**Substitution energy, density of states near the Fermi level and change in volume per atom for a set of tantalum-doped crystals**

For 9 tantalum-doped crystals, the substitution energy, density of states near the Fermi level and change in volume per atom were calculated in the unnamed code at the r2SCAN level and are listed below.

| crystal | crystal structure | defect | substitution energy (eV) | DOS within 0.4 eV of the Fermi level (states/eV per atom) | change in volume (%) |
|---|---|---|---|---|---|
| HfCu2P2 | P-3m1 | Ta-doped, cell of 30 atoms | 2.14 | 0.206 | -0.94 |
| ZrHfN2 | P-6m2 | Ta-doped, cell of 36 atoms | 1.46 | 0.248 | -0.79 |
| Zr4HfN4 | I4/m | Ta-doped, cell of 36 atoms | 0.77 | 0.370 | -0.76 |
| ZrN | rock salt | Ta-doped, cell of 54 atoms | 1.98 | 0.318 | -0.52 |
| Ti3PtSi4 | Pm | Ta-doped, cell of 32 atoms | 0.71 | 0.552 | 0.33 |
| W | bcc | Ta-doped, cell of 32 atoms | -0.55 | 0.430 | 0.33 |
| TiSi2 | Cmcm | Ta-doped, cell of 30 atoms | 0.72 | 0.284 | 0.38 |
| MoP | WC type | Ta-doped, cell of 36 atoms | -0.37 | 0.404 | 0.52 |
| VMoN2 | P-6m2 | Ta-doped, cell of 36 atoms | 0.36 | 0.451 | 1.45 |

- At the top of the density of states near the Fermi level range sits Ta-doped Ti3PtSi4 with 0.552 states/eV per atom. At the bottom is Ta-doped HfCu2P2 with 0.206 states/eV per atom.
- As a general tendency, a higher substitution energy goes with a lower density of states near the Fermi level in this table.
- Against the tendency, Ta-doped Ti3PtSi4 shows a higher substitution energy than Ta-doped W (0.71 eV vs. -0.55 eV), while its density of states near the Fermi level is higher (0.552 states/eV per atom vs. 0.430 states/eV per atom).
- Averaged over the 3 crystals that contain hafnium, the density of states near the Fermi level is 0.275 states/eV per atom, against 0.407 states/eV per atom for the rest.

Defect energies here are for neutral defects, with atoms exchanged with the pure elements.